# Table of crystals of space group I4_1/a with maximum zone-centre phonon frequency without LO shift, Young's modulus, lattice parameter c and static permittivity

Here are 9 crystals of space group I4_1/a with their maximum zone-centre phonon frequency without LO shift, Young's modulus, lattice parameter c and static permittivity. These values come from PBEsol calculations run in VASP 6.6.1.

```
crystal	max. phonon at Γ, no LO shift (cm⁻¹)	Young's modulus (GPa)	c (Å)	static relative permittivity
HfGeO4	772.51	261.8	10.4353	17.6
Li4AsH	945.63	28.7	12.4950	27.2
BaMoO4	885.96	66.8	12.6088	10.1
InAsO4	777.03	138.7	11.1289	16.7
SnSiO4	885.32	198.2	10.6960	17.0
SrWO4	912.08	83.5	11.8425	9.4
MoPbO4	860.34	71.1	11.9611	25.8
CaSeO4	831.22	105.7	11.5888	10.6
NaIO4	811.52	41.4	11.7248	9.3
```

If you sort by static permittivity, Li4AsH comes out on top with 27.2 and NaIO4 at the bottom with 9.3. Sorting by Young's modulus doesn't put the static permittivity values in any recognisable order for this table.